Table of cohesive energy and bulk modulus for elemental crystals

The table lists cohesive energy and bulk modulus for 6 elemental crystals. All values were calculated at the PBEsol level with the unnamed plane-wave code.

| crystal | cohesive energy (eV/atom) | bulk modulus (GPa) |
|---|---|---|
| Hf (Im-3m) | 6.90 | 107 |
| Ge (Fmmm) | 3.98 | 77 |
| Sc (P6_222) | 4.41 | 53 |
| Mg (R-3m) | 1.71 | 37 |
| As (Cmce) | 3.37 | 29 |
| Ca (bcc) | 2.09 | 17 |

Of all entries, Hf has the highest cohesive energy, at 6.90 eV/atom, and Mg the lowest, at 1.71 eV/atom. A higher bulk modulus mostly goes with a higher cohesive energy. Ge departs from the tendency relative to Sc: bulk modulus 77 GPa against 53 GPa, cohesive energy 3.98 eV/atom against 4.41 eV/atom. Its cohesive energy is thus lower although its bulk modulus is higher.